Below are the minimum direct gaps for 17 crystals of space group R3m, calculated with HSE06 as implemented in VASP 6.6.1. The geometries used here come from an earlier relaxation with r2SCAN. The mean atomic mass given in the table is derived from the formula alone.

| crystal | minimum direct gap (eV) | mean atomic mass (u) |
|---|---|---|
| B2SbP | 2.259 | 43.6 |
| Ga4SbAs3 | 0.423 | 78.2 |
| AlCuSe2 | 0.227 | 62.1 |
| NaPCO | 4.104 | 20.5 |
| Al3In2P5 | 2.618 | 46.5 |
| Al4As3P | 2.905 | 45.5 |
| HfGe2N4 | 2.262 | 54.3 |
| AlGa4N5 | 3.372 | 37.6 |
| ZrTiSn2O6 | 3.260 | 47.3 |
| AlB4N5 | 5.529 | 14.0 |
| KNaNb2O6 | 3.711 | 34.4 |
| TiSnPb2O6 | 3.825 | 67.7 |
| Sc4ZnAs4S | 2.038 | 57.7 |
| Sn2AsP | 1.752 | 85.8 |
| Ga2In5N7 | 0.887 | 58.0 |
| Mg4PbTe4Se | 2.198 | 89.4 |
| InTlSe2 | 1.175 | 119.3 |

The minimum direct gap spans from 0.227 eV for AlCuSe2 up to 5.529 eV for AlB4N5. On the whole, a higher mean atomic mass goes along with a smaller minimum direct gap in this set. This does not hold for TiSnPb2O6 and B2SbP: the mean atomic mass of TiSnPb2O6 is higher (67.7 u compared with 43.6 u), but its minimum direct gap is larger, 3.825 eV against 2.259 eV. The same happens with Mg4PbTe4Se and AlCuSe2, where Mg4PbTe4Se has a higher mean atomic mass of 89.4 u against 62.1 u for AlCuSe2 and still ends up with a larger minimum direct gap, 2.198 eV as opposed to 0.227 eV. Taking only the 4 crystals that contain oxygen, the average minimum direct gap is 3.725 eV, compared with 2.127 eV for those that do not.